Using HSE06 as implemented in the unnamed code, the minimum direct gap, formation energy and volume per atom of 8 crystals of space group I-4m2 were calculated. The results are shown below. The mean atomic mass is taken from the formula of each crystal, not from the calculations.

| crystal | minimum direct gap (eV) | formation energy (eV/atom) | volume per atom (Å³) | mean atomic mass (u) |
|---|---|---|---|---|
| MgZn2Hg2Te5 | 1.12 | -0.5523 | 32.438 | 119 |
| Al2CuAsTe2 | 1.73 | -0.5334 | 25.956 | 75 |
| Mg2Zn2HgSe5 | 1.86 | -0.9650 | 25.629 | 77 |
| Cd5S4O | 1.71 | -0.7987 | 23.258 | 71 |
| Zn3Hg2SeS4 | 1.25 | -0.6691 | 22.804 | 80 |
| Al2CuAsSe2 | 1.83 | -0.7366 | 22.264 | 58 |
| Al2CuAsS2 | 2.02 | -0.8275 | 20.035 | 43 |
| Hf2SiGeO8 | 6.89 | -2.9845 | 11.206 | 49 |

The mean atomic mass and the minimum direct gap tend to move in opposite directions: a higher mean atomic mass usually comes with a smaller minimum direct gap. For Mg2Zn2HgSe5 (mean atomic mass 77 u, minimum direct gap 1.86 eV) and Cd5S4O (mean atomic mass 71 u, minimum direct gap 1.71 eV), the tendency fails: the higher mean atomic mass belongs to Mg2Zn2HgSe5, yet its minimum direct gap is larger. The series Al2CuAsS2 2.02 eV, Al2CuAsSe2 1.83 eV, Al2CuAsTe2 1.73 eV replaces one element by the next heavier one in its group, and the minimum direct gap decreases each time. The minimum direct gap ranges from 1.12 eV for MgZn2Hg2Te5 to 6.89 eV for Hf2SiGeO8.